# Crystals of space group Cmmm: mean nearest-neighbour distance and density

For 8 crystals of space group Cmmm, the table gives the mean nearest-neighbour distance and density that SevenNet 0.13.0 yields at the SevenNet-0 level. Unlike the other columns, the mean atomic mass depends only on the formula.

```
crystal     mean atomic mass (u)  mean nearest-neighbour distance (Å)  density (g/cm³)
VBO4                        21.0                                1.729            4.117
LiNiF4                      23.6                                1.895            3.673
TiV3O8                      27.4                                1.948            4.346
TiTaO4                      48.8                                2.017            7.070
Li3TaNb2O9                  35.4                                2.047            4.651
ZrHfS2O2                    61.0                                2.257            5.869
MnCu3                       61.4                                2.576            8.223
W2Si3Ge                     87.4                                2.638           10.249
```

At 2.638 Å, the mean nearest-neighbour distance of W2Si3Ge exceeds that of every other crystal here, and at 1.729 Å, the mean nearest-neighbour distance of VBO4 falls below all the rest. Where the mean nearest-neighbour distance is larger, the mean atomic mass is usually higher too. Li3TaNb2O9 and TiTaO4 run against this tendency: Li3TaNb2O9 has the larger mean nearest-neighbour distance of the two (2.047 Å against 2.017 Å), yet its mean atomic mass, 35.4 u, is lower than that of TiTaO4, 48.8 u.